Crystals of four elements: elastic constant C13, elastic constant C44, bulk modulus and formation energy

For 18 crystals of four elements we now have elastic constant C13, elastic constant C44, bulk modulus and formation energy, calculated at the PET-OMAD-S level in UPET 0.3.1. They are all in the table.

| crystal | C13 (GPa) | C44 (GPa) | bulk modulus (GPa) | formation energy (eV/atom) |
|---|---|---|---|---|
| Ta3GeSnC3 (R3m) | 132 | 30.99 | 161 | 0.391 |
| AlIn4BP6 (P3m1) | 46 | 29.12 | 73 | -0.069 |
| GaIn2Sb2P (I-4m2) | 39 | 32.51 | 50 | -0.106 |
| AlIn4AsP4 (R3m) | 37 | 26.42 | 64 | -0.251 |
| AlIn2AsN2 (I-4m2) | 97 | 28.10 | 111 | -0.294 |
| Ca4Li2PbBi (R-3m) | 11 | 15.65 | 28 | -0.486 |
| TaNb2WB4 (R3m) | 160 | 182.90 | 239 | -0.514 |
| SnPb2SeS2 (I4/mmm) | 12 | 10.67 | 53 | -0.514 |
| Zn4Te2SeS (R3m) | 32 | 23.10 | 56 | -0.525 |
| Lu4Ag2AuIr (R-3m) | 70 | 31.98 | 100 | -0.650 |
| MgZn2CdS4 (P3m1) | 44 | 19.76 | 65 | -0.903 |
| Mg3Pb3SeS5 (P3m1) | 44 | 46.05 | 62 | -0.954 |
| Cs2InAgI6 (P4/mmm) | 11 | 6.30 | 20 | -0.979 |
| YAl2GaN4 (P-42m) | 139 | 53.62 | 163 | -1.125 |
| Al5BPN5 (P3m1) | 79 | 89.72 | 179 | -1.263 |
| YSc2InN4 (I-4m2) | 109 | 124.64 | 180 | -1.414 |
| ZrTiCN (P4/mmm) | 89 | 128.11 | 234 | -1.443 |
| Ca6As2Br3Cl3 (P-4m2) | 12 | 18.29 | 39 | -1.964 |

The elastic constant C44 runs from 6.30 GPa for Cs2InAgI6 up to 182.90 GPa for TaNb2WB4. Bulk modulus and elastic constant C44 tend to go up together here: where the bulk modulus is higher, the elastic constant C44 is mostly higher as well. Not every pair follows it. For AlIn2AsN2 the bulk modulus is 111 GPa and for Mg3Pb3SeS5 it is 62 GPa, but the elastic constant C44 of AlIn2AsN2 (28.10 GPa) is lower than that of Mg3Pb3SeS5 (46.05 GPa). Among the crystals, 3 contain boron. Their mean elastic constant C44 is 100.58 GPa, against 39.75 GPa for the remaining ones.